16 crystals that contain arsenic with their volume per atom and density, calculated with PET-OMAD-S in UPET.

| crystal | structure | volume per atom (Å³) | density (g/cm³) |
|---|---|---|---|
| NbBiAs2I2 | Imm2 | 31.0 | 6.30 |
| NiSnAs2 | R3m | 22.3 | 6.08 |
| Al2Ga5Bi3As4 | R3m | 26.4 | 5.98 |
| ZnSnAs2 | Ama2 | 25.0 | 5.54 |
| AlGaIn6As8 | Pm | 26.9 | 5.35 |
| Ga2InAs2P | Imm2 | 23.5 | 5.12 |
| Ga3As2P | Pmm2 | 21.8 | 4.95 |
| Ga3InAs2P2 | Cm | 22.7 | 4.91 |
| AlGaAsN | Pmm2 | 16.1 | 4.80 |
| ScAlGaInAs4 | Pm | 25.3 | 4.56 |
| Al5GaAs6 | P31m | 22.9 | 3.96 |
| Al5GaAs6 | Pmm2 | 22.9 | 3.96 |
| Al2GaAs2P | Imm2 | 22.0 | 3.84 |
| Na6AsPSe8 | P-4 | 24.0 | 3.79 |
| Al8As5P3 | R3m | 21.9 | 3.23 |
| Ca2Li2SbAs | P4mm | 28.8 | 2.80 |

NbBiAs2I2 has the highest density (6.30 g/cm³), and Ca2Li2SbAs has the lowest density (2.80 g/cm³). Between volume per atom and density there is no clear trend in these data. Density equals mean atomic mass divided by volume per atom. With mass in u and volume in Å³, multiplying by 1.6605 gives g/cm³.